We calculated change in volume per atom and substitution energy for 8 point defects in crystals that contain rhodium. The runs used PET-OMAD-S in UPET. Results are in the table.

```
crystal      crystal structure                                                                defect  change in volume (%)  substitution energy (eV)
Rh3Pb2S2                  R-3m                                             P-doped, cell of 28 atoms                 -0.36                     0.457
Al3Rh2Ir                  Cmmm                                            Ge-doped, cell of 24 atoms                  0.40                     1.577
Rh3Sn2S2                  R-3m                                            Bi-doped, cell of 28 atoms                  2.06                     1.688
RhTe2                     Pa-3                                            As-doped, cell of 24 atoms                 -1.50                    -0.167
Co3RhSi4                    R3  Ag-doped, +1.6% biaxial strain in the (0001) plane, cell of 32 atoms                  0.92                     2.992
AlRh3                 P6_3/mmc                                            Ga-doped, cell of 24 atoms                  0.15                     0.700
Hf3Rh3Si2Ge                P-6                                            Ga-doped, cell of 27 atoms                  0.54                     0.721
Rh3W                  P6_3/mmc                                            Ta-doped, cell of 24 atoms                  0.44                    -1.340
```

The change in volume per atom ranges from -1.50 % for As-doped RhTe2 to 2.06 % for Bi-doped Rh3Sn2S2. The trend is positive. Crystals whose substitution energy is higher usually show a larger change in volume per atom. An exception: P-doped Rh3Pb2S2 has a higher substitution energy than Ta-doped Rh3W (0.457 eV, -1.340 eV), but a smaller change in volume per atom (-0.36 %, 0.44 %).

Defects are taken as neutral, and atoms are exchanged with the pure elements in the energies given.